### Crystals that contain scandium: effective electron mass, effective hole mass and band gap

Values of effective electron mass, effective hole mass and band gap for 11 crystals that contain scandium are given below. They were calculated with VASP 6.6.1 at the RPBE level. Structures were taken from an earlier relaxation with PBEsol. The atomic mass column is taken from the formula. It was not calculated.

```
crystal	structure	mean atomic mass (u)	electron mass (mₑ)	hole mass (mₑ)	band gap (eV)
YSc2Al2N5	R-3m	30.3	0.3	0.446	0.5
Sc5GaN6	C2/m	31.5	0.3	0.431	0.4
Sc5InN6	C2/m	35.3	0.4	0.524	0.7
YSc2Ga2N5	R-3m	38.8	0.4	0.641	1.0
Sc3In2N5	Immm	43.5	0.3	0.546	1.1
Y6ScGaN8	C2/m	47.5	0.2	0.424	0.4
YSc2In2N5	R-3m	47.8	0.6	0.429	1.4
ScTaO4	I4_1md	48.3	0.9	2.304	3.3
Y2ScAlIn4N8	P3m1	51.3	0.2	0.601	1.0
LaScHf2O7	C2	59.3	0.6	1.671	4.4
Sc2Ge2Te5	P-3m1	97.0	0.5	0.734	0.6
```

Consider YSc2Al2N5 0.5 eV, YSc2Ga2N5 1.0 eV, YSc2In2N5 1.4 eV. Only one element differs, moving down a group, and the band gap rises throughout. In most cases, the crystal with the larger band gap also has the larger effective electron mass. An exception: Sc3In2N5 has a larger band gap than Sc2Ge2Te5 (1.1 eV against 0.6 eV), yet its effective electron mass of 0.3 mₑ is smaller than the 0.5 mₑ of Sc2Ge2Te5. Another case is Y2ScAlIn4N8 compared with YSc2Al2N5. Y2ScAlIn4N8 has the larger band gap of the two, 1.0 eV, while YSc2Al2N5 has 0.5 eV. However, the effective electron mass of Y2ScAlIn4N8 is 0.2 mₑ, which is smaller than the value for YSc2Al2N5, 0.3 mₑ.